## Computed change in volume per atom, distance to the site's neighbours and substitution energy for point defects in crystals that contain indium

For 15 point defects in crystals that contain indium we calculated the change in volume per atom, distance to the site's neighbours and substitution energy with PBE, using VASP 6.6.1. The results are collected in the table below.

```
crystal    crystal structure                      defect  change in volume (%)  mean distance to neighbours (Å)  substitution energy (eV)
YScInN3                 I4mm  Al-doped, cell of 30 atoms                 −0.49                           2.3059                      2.28
In2CO                   P3m1  Cl-doped, cell of 36 atoms                  3.70                           2.7239                      2.06
ScAl2InN4                I-4  Sn-doped, cell of 32 atoms                  0.79                           2.1981                      1.37
Hf4AlInC2              P-6m2  Cd-doped, cell of 32 atoms                  0.07                           3.2286                      0.62
Ga2InBP4                P3m1  Sn-doped, cell of 32 atoms                  0.58                           2.4968                      0.51
VInCd2As4                I-4  Tl-doped, cell of 32 atoms                  0.69                           2.7697                      0.23
In                     I-43m  Mg-doped, cell of 29 atoms                 −0.74                           3.6250                      0.06
AgInTe2                  R3m  Cu-doped, cell of 28 atoms                 −1.83                           2.6061                     −0.02
InNi3Bi                P-6m2  Ga-doped, cell of 30 atoms                 −1.09                           2.6489                     −0.05
InN                 wurtzite  Mg-doped, cell of 36 atoms                 −0.96                           2.1216                     −0.22
ScIn3O6                   R3  Ga-doped, cell of 30 atoms                 −2.23                           2.0785                     −0.39
GaInAsP                  R3m   O-doped, cell of 32 atoms                 −2.25                           2.2913                     −1.12
In4CuAg                 I422  Pt-doped, cell of 24 atoms                 −1.43                           2.8485                     −1.24
In2Ge2O7                C2/m  Si-doped, cell of 33 atoms                 −4.07                           1.8365                     −1.37
YInN2                 P4/mmm  Zr-doped, cell of 32 atoms                  0.39                           2.2802                     −4.36
```

The highest substitution energy in the table belongs to Al-doped YScInN3, and the lowest substitution energy belongs to Zr-doped YInN2. In most rows, a larger change in volume per atom is paired with a higher substitution energy. Treat this as a tendency, not a rule.

A counterexample: Zr-doped YInN2 (change in volume per atom 0.39 %, substitution energy −4.36 eV) and Cu-doped AgInTe2 (change in volume per atom −1.83 %, substitution energy −0.02 eV). The change in volume per atom of Zr-doped YInN2 is larger, yet its substitution energy is lower. Tl-doped VInCd2As4 and Al-doped YScInN3 are a further exception. The change in volume per atom is larger for Tl-doped VInCd2As4 (0.69 %) than for Al-doped YScInN3 (−0.49 %), but the substitution energy does not follow, since 0.23 eV for Tl-doped VInCd2As4 is lower than 2.28 eV for Al-doped YScInN3. The 3 crystals that contain scandium have a mean substitution energy of 1.09 eV. The others average −0.41 eV.

All defects here are neutral. Their energies refer to atoms exchanged with the pure elements.